Computed maximum shift of a host atom, defect formation energy and outward shift of the neighbours of point defects in crystals that contain molybdenum

The maximum shift of a host atom, defect formation energy and outward shift of the neighbours given here for 18 point defects in crystals that contain molybdenum were obtained by calculation, using PET-OMat-S as implemented in UPET.

```
crystal	crystal structure	defect	max. shift of a host atom (Å)	defect formation energy (eV)	mean outward shift of neighbours (Å)
WMo7N8	Pmm2	Mo vacancy (site 5 of 5), cell of 31 atoms	0.09	-0.1	0.01
TaCo4Mo	F-43m	Co-on-Mo antisite, cell of 24 atoms	0.12	0.4	-0.02
Al5Mo	R-3c	Al vacancy (next to 10 Al and 2 Mo), cell of 35 atoms	0.22	0.9	-0.06
TaW2MoN4	P3m1	Mo vacancy, cell of 31 atoms	0.29	1.4	0.03
W2MoN3	P3m1	W vacancy (site 1 of 4), cell of 47 atoms	0.14	1.7	-0.04
TiNbMoSi6	P2	Ti vacancy, cell of 35 atoms	0.11	3.7	-0.05
WMo3Si8	C2/m	Si vacancy (site 2 of 4), cell of 35 atoms	0.12	2.2	-0.01
TiAlMoC	P-6m2	Al-on-Mo antisite, cell of 32 atoms	0.03	1.3	0.01
W2MoSi5Ge	Fmm2	Si vacancy (next to 3 Ge, 3 Mo, 2 Si and 2 W), cell of 26 atoms	0.17	1.8	0.00
ZrHf2MoPb2	Immm	Zr-on-Pb antisite, cell of 36 atoms	0.15	1.1	-0.01
TiMoCN	P3m1	Mo vacancy (next to 3 C and 3 N), cell of 31 atoms	0.47	4.6	0.14
WMoSi2	P-6m2	Si-on-W antisite, cell of 36 atoms	0.33	2.2	0.02
GaMo4Se4S4	Cm	Mo vacancy (next to 3 Mo, 3 S and 3 Se), cell of 25 atoms	0.22	2.6	-0.03
VWMoSi6	Fmm2	Si vacancy (next to 1 Mo, 5 Si, 3 V and 1 W), cell of 26 atoms	0.11	2.7	0.01
ZrMoN2	P-6m2	Mo vacancy, −0.5% biaxial strain in the (0001) plane, cell of 35 atoms	0.14	-0.2	0.12
Mo3Ge	Pm-3n	Ge vacancy, cell of 31 atoms	0.04	2.2	-0.04
GaMo4Se8	F-43m	Mo-on-Se antisite (4-fold site), cell of 26 atoms	0.39	4.0	-0.10
Mn2MoSi	Heusler	Si vacancy, cell of 31 atoms	0.03	3.9	-0.01
```

The defect formation energy does not follow the maximum shift of a host atom in any clear way here. All defects are treated as neutral. Their energies refer to atoms exchanged with the pure elements.